### Calculated density, effective hole mass and minimum direct gap of crystals that contain molybdenum

Listed below are 10 crystals that contain molybdenum with their density, effective hole mass and minimum direct gap. All values were computed with LDA using GPAW.

\begin{tabular}{lrrrr}
\hline
crystal & structure & density (g/cm³) & hole mass (mₑ) & minimum direct gap (eV) \\
\hline
CaMoS4 & I4\_1/a & 3.295 & 0.990 & 0.335 \\
WMoSe3S & Cm & 8.074 & 0.879 & 1.295 \\
MoTeSe & P-3m1 & 7.800 & 1.195 & 1.320 \\
WMoO4 & P-6m2 & 8.652 & 0.464 & 1.323 \\
WMoSe4 & P-6m2 & 8.502 & 0.891 & 1.389 \\
Mo2SeS3 & P3m1 & 5.807 & 0.796 & 1.394 \\
WMoS4 & Pm & 6.659 & 0.678 & 1.600 \\
MoSeS & P-3m1 & 6.333 & 0.785 & 1.636 \\
MoSeS & P6\_3mc & 6.345 & 0.804 & 1.641 \\
MoSeS & R3m & 6.397 & 0.786 & 1.720 \\
\hline
\end{tabular}

No clear relation between minimum direct gap and density is apparent in this table. The highest density in the table belongs to WMoO4 (8.652 g/cm³), the lowest to CaMoS4 (3.295 g/cm³). The 7 crystals that contain sulfur have a mean density of 6.130 g/cm³, against 8.318 g/cm³ for the others. WMoSe4 and Mo2SeS3 are close in minimum direct gap, at 1.389 eV and 1.394 eV, yet well apart in density, at 8.502 g/cm³ and 5.807 g/cm³. With LDA, volumes are usually a little too small, which makes densities a little too high.